The effective electron mass and minimum direct gap of 16 crystals of three elements, calculated at the RPBE level with SIESTA 5.4.2, are listed in the table. The geometries used here were obtained from an earlier relaxation with PBE. The mean atomic mass is not a calculated result but follows directly from the chemical formula.

| crystal | electron mass (mₑ) | minimum direct gap (eV) | mean atomic mass (u) |
|---|---|---|---|
| Cs3RbCl4 (Cmmm) | 0.381 | 5.249 | 78 |
| MgSiO3 (R3c) | 0.441 | 5.080 | 20 |
| LaLuO3 (P2_1/m) | 1.545 | 4.177 | 72 |
| Li2ZrO3 (C2/c) | 0.772 | 3.889 | 26 |
| YTaO4 (P2_1) | 1.553 | 3.385 | 56 |
| Mg5CdO6 (P2/m) | 0.313 | 2.930 | 27 |
| ScInO3 (C2/m) | 0.432 | 2.900 | 42 |
| ScIn3O6 (R3) | 0.267 | 2.188 | 49 |
| LaSbO3 (P2_1/m) | 2.118 | 2.054 | 62 |
| Al3InN4 (P3m1) | 0.282 | 1.499 | 31 |
| Al2Ga5N7 (R-3m) | 0.296 | 1.475 | 36 |
| AlGaS3 (C2/m) | 0.173 | 1.373 | 39 |
| GaIn3O6 (R3) | 0.153 | 1.328 | 51 |
| Sc5InN6 (C2/m) | 0.328 | 1.296 | 35 |
| MgZn6O7 (Cm) | 0.193 | 1.249 | 38 |
| Al2In5N7 (R-3m) | 0.132 | 0.654 | 52 |

A larger effective electron mass is generally accompanied by a larger minimum direct gap, although the trend is not strict. An exception is provided by LaSbO3 and Cs3RbCl4: LaSbO3 has the larger effective electron mass (2.118 mₑ against 0.381 mₑ), yet its minimum direct gap is smaller (2.054 eV against 5.249 eV). A similar exception is presented by Sc5InN6 and ScIn3O6. For Sc5InN6, a larger effective electron mass was calculated (0.328 mₑ, compared with 0.267 mₑ for ScIn3O6), but the minimum direct gap obtained for Sc5InN6 (1.296 eV) is smaller than that of ScIn3O6, which amounts to 2.188 eV. The upper end of the effective electron mass range is occupied by LaSbO3 (2.118 mₑ) and the lower end by Al2In5N7 (0.132 mₑ).